### Films that contain scandium: calculated electron affinity, ionisation energy and band gap

The table lists the electron affinity, ionisation energy and band gap of 10 films that contain scandium, calculated with LDA in CP2K. Before these calculations, all structures had been relaxed with PBEsol.

```
crystal          crystal structure    film  electron affinity (eV)  ionisation energy (eV)  band gap (eV)
Sc3AlN4(010)                  C2/m   6.2 Å                     2.9                   3.815          0.918
ScAlGaN3(110)                 I4mm   4.3 Å                     3.2                   4.464          1.280
ScAlCu2O4(010)                C2/m   6.1 Å                     2.9                   4.895          1.970
Y2ScAlO6(11-20)              P-6m2   3.5 Å                     2.7                   6.249          3.525
ScGaN2(10-10)                 R-3m   5.4 Å                     2.9                   3.880          0.940
Sc2InN3(010)                  Immm   6.8 Å                     3.4                   4.446          1.065
YScAlN3(11-20)                P3m1   4.8 Å                     3.2                   3.740          0.571
ScInN2(010)                   C2/m   6.5 Å                     4.4                   4.725          0.311
ScAlN2(11-20)                 P3m1  10.0 Å                     2.3                   4.543          2.258
Sc3Ga2N5(110)               I4/mmm   8.8 Å                     3.6                   4.287          0.677
```

The largest electron affinity belongs to ScInN2(010) (4.4 eV). The smallest belongs to ScAlN2(11-20) (2.3 eV). As a tendency, the electron affinity is smaller for the crystals with a larger band gap. ScAlGaN3(110) does not follow this tendency: its band gap is larger than that of Sc3AlN4(010) (1.280 eV compared with 0.918 eV), yet its electron affinity is larger (3.2 eV compared with 2.9 eV). Crystals that contain aluminium, 6 in this table, reach a mean electron affinity of 2.9 eV. The remaining crystals have a mean of 3.6 eV.